For 6 selenium-doped crystals that contain iodine we calculated the substitution energy and change in volume per atom with PBE+D3(BJ), using GPAW, and collected the results in the table below.

```
crystal,crystal structure,defect,substitution energy (eV),change in volume (%)
BiSI,Pnma,"Se-doped, cell of 24 atoms",0.2,1.0
Ru2I3Br3,Amm2,"Se-doped, cell of 32 atoms",0.5,-0.8
VInP2I2,P-6m2,"Se-doped, cell of 24 atoms",0.6,-1.1
CuIBr,P-4m2,"Se-doped, cell of 24 atoms",1.3,-1.9
TiIN,Pmmn,"Se-doped, cell of 24 atoms",1.3,-1.4
ZrTiI2N2,Pmm2,"Se-doped, cell of 24 atoms",1.7,-1.3
```

Across the table, a larger change in volume per atom tends to go with a lower substitution energy. Compare Se-doped ZrTiI2N2 with Se-doped CuIBr. Although Se-doped ZrTiI2N2 has the larger change in volume per atom (−1.3 %, against −1.9 %), its substitution energy of 1.7 eV is higher than the 1.3 eV of Se-doped CuIBr. Se-doped ZrTiI2N2 has the highest substitution energy in the table, at 1.7 eV. The lowest substitution energy belongs to Se-doped BiSI, at 0.2 eV.